For 6 crystals that contain sulfur, we calculated the minimum direct gaps with r2SCANh, using VASP. The results are collected in the table that follows. Before these calculations, each structure was relaxed with another method, PBEsol. The mean atomic mass was not computed in the calculations but derived from the formula.

\begin{tabular}{lrrr}
\hline
crystal & structure & minimum direct gap (eV) & mean atomic mass (u) \\
\hline
CdS & NiAs type & 1.958 & 72.2 \\
ZnS & P6\_3mc & 3.527 & 48.7 \\
MgPb2Se2S & Cmc2\_1 & 1.843 & 104.8 \\
Cd5TeSe2S2 & I-4m2 & 1.486 & 91.2 \\
CdS & zinc blende & 2.187 & 72.2 \\
Cd2Hg2SeS3 & P3m1 & 0.756 & 100.1 \\
\hline
\end{tabular}

- On the whole, the minimum direct gap and the mean atomic mass move in opposite directions: where the minimum direct gap is larger, the mean atomic mass is usually lower.
- Compare MgPb2Se2S and Cd5TeSe2S2: the minimum direct gap is larger for MgPb2Se2S (1.843 eV, against 1.486 eV), while the mean atomic mass is higher (104.8 u, against 91.2 u).
- The minimum direct gap ranges from 0.756 eV for Cd2Hg2SeS3 up to 3.527 eV for ZnS.
- If we separate the 3 crystals that contain selenium from the rest, the mean minimum direct gap comes to 1.362 eV for that group and 2.557 eV for the others.